The table lists net spin moment per atom, density of states near the Fermi level and mean nearest-neighbour distance for 11 films that contain cobalt. All values were calculated with PBEsol in the unnamed code.

| crystal | crystal structure | film | net moment per atom (μB) | DOS within 0.2 eV of the Fermi level (states/eV per atom) | mean nearest-neighbour distance (Å) |
|---|---|---|---|---|---|
| La2CoCuO6(11-20) | R-3 | 8.2 Å | 0.2 | 0.56 | 1.9587 |
| CoS2(001) | Pa-3 | 8.1 Å | 0.0 | 0.48 | 2.1758 |
| CaCo2P2(100) | I4/mmm | 3.8 Å | 0.0 | 0.90 | 2.2553 |
| FeCo3Ni3Pd2(11-20) | – | 8 Å, Fe at the surface | 1.3 | 1.16 | 2.3708 |
| Fe3Co5Mo2(110) | – | 10 Å, Mo at the surface | 1.5 | 1.15 | 2.4065 |
| Co2Cu(001) | P2/m | 18.2 Å | 1.1 | 1.08 | 2.4145 |
| CoRu(0001) | – | 9 Å, Co at the surface | 0.8 | 1.33 | 2.4892 |
| AlCoAgIr(110) | – | 8 Å, Ag at the surface | 0.2 | 1.00 | 2.5016 |
| CoRh(001) | C2/m | 15.8 Å | 1.1 | 1.40 | 2.5090 |
| MnCoSn(11-20) | P6_3/mmc | 6.4 Å | 1.3 | 0.96 | 2.5367 |
| CoPt3(111) | Cu3Au type | 11.1 Å | 0.7 | 1.46 | 2.6567 |

Crystals with a larger mean nearest-neighbour distance mostly have a higher density of states near the Fermi level as well. MnCoSn(11-20) and FeCo3Ni3Pd2(11-20) are one exception. The mean nearest-neighbour distance of MnCoSn(11-20) is larger (2.5367 Å against 2.3708 Å). But its density of states near the Fermi level is lower (0.96 states/eV per atom against 1.16 states/eV per atom). The density of states near the Fermi level ranges from 0.48 states/eV per atom for CoS2(001) to 1.46 states/eV per atom for CoPt3(111). Compare CoRh(001) and MnCoSn(11-20). The mean nearest-neighbour distance is almost equal (2.5090 Å, 2.5367 Å). The density of states near the Fermi level is not (1.40 states/eV per atom, 0.96 states/eV per atom).